This entry records defect formation energy, outward shift of the neighbours and maximum shift of a host atom of 16 point defects in crystals that contain antimony. The values were calculated with PET-OMat-S+D3(BJ), using UPET.

```
crystal	crystal structure	defect	defect formation energy (eV)	mean outward shift of neighbours (Å)	max. shift of a host atom (Å)
Sb4Te3Se2S	–	Te-on-Se antisite (6-fold site), sheet, cell of 20 atoms	0.4	0.1	0.17
BiSb5Te6Se3	Cm	Se-on-Sb antisite (site 1 of 5), cell of 30 atoms	0.9	0.0	0.31
SbS	P-3m1	Sb-on-S antisite (site 3 of 3), cell of 36 atoms	0.9	0.1	0.25
BiSb3Te3S3	–	Sb-on-S antisite (next to 2 Bi and 1 Sb), sheet, cell of 20 atoms	1.1	0.0	0.32
Sb6Te8Se	Cm	Sb vacancy (site 1 of 6), cell of 29 atoms	1.3	0.0	0.20
Sb6Te7Se2	C2/m	Sb vacancy (site 2 of 2), cell of 29 atoms	1.3	0.0	0.17
BiSbS3	P2_1/m	S-on-Sb antisite, cell of 30 atoms	1.3	0.0	0.47
Al2GaInSb4	Pm	Sb-on-Ga antisite, cell of 32 atoms	1.4	0.2	0.35
BiSb3Te5Se	Cm	Sb vacancy (site 3 of 3), cell of 29 atoms	1.4	0.0	0.21
Sb4Te5Se	R-3m	Sb vacancy (next to 3 Se and 3 Te), cell of 29 atoms	1.5	0.0	0.24
Al4Sb3As	P-43m	Sb-on-Al antisite, cell of 32 atoms	1.6	0.3	0.35
BiSbTe3	R3m	Bi vacancy, cell of 34 atoms	1.7	0.0	0.15
AlIn3SbP3	Amm2	In-on-Sb antisite, cell of 32 atoms	1.9	0.0	0.13
Al4SbP3	Amm2	P vacancy (site 1 of 2), cell of 31 atoms	3.1	-0.1	0.75
NbFeSb	half-Heusler	Nb vacancy, cell of 23 atoms	3.2	0.0	0.06
NaSbO3	R-3	Na vacancy, cell of 39 atoms	4.7	0.0	0.18
```

The largest maximum shift of a host atom was found for the P vacancy in Al4SbP3, at 0.75 Å. The smallest maximum shift of a host atom was that of the Nb vacancy in NbFeSb, at 0.06 Å. In this set, maximum shift of a host atom and defect formation energy appeared unrelated. Of the crystals listed, 4 contain aluminium. Their mean maximum shift of a host atom was 0.40 Å, that of the others 0.23 Å.

The energies listed are for neutral defects, where atoms were exchanged with the pure elements.